We consider here 9 crystals with the rock-salt structure, whose degree of spin polarisation near the Fermi level, Fermi velocity and maximum atomic spin moment were computed with WC in FLEUR MaX-R8.1 and are listed in the table that follows. The calculations start from structures that had been relaxed with PBE.

```
crystal  degree of spin polarisation (%)  mean Fermi velocity (×10⁵ m/s)  max. spin moment of an atom (μB)
MnS                                  8.9                           5.518                              4.08
MnO                                 41.6                           3.596                              4.25
CoH                                 56.1                           3.473                              1.22
ErBi                                94.1                           0.436                              2.50
HoTe                                97.1                           0.292                              3.33
HoS                                 97.2                           0.324                              3.41
HoSe                                97.3                           0.307                              3.36
ErS                                 97.5                           0.311                              2.29
PrP                                 98.0                           0.359                              1.91
```

The degree of spin polarisation near the Fermi level and the Fermi velocity broadly move in opposite directions: where the one is higher, the other is usually lower. Compare PrP with HoTe: the degree of spin polarisation near the Fermi level is higher for PrP (98.0 %, against 97.1 %), whereas the Fermi velocity is higher (0.359 ×10⁵ m/s, against 0.292 ×10⁵ m/s). If one separates the 3 crystals that contain holmium from the others, the mean degree of spin polarisation near the Fermi level is 97.2 % in the first group and 66.0 % in the second.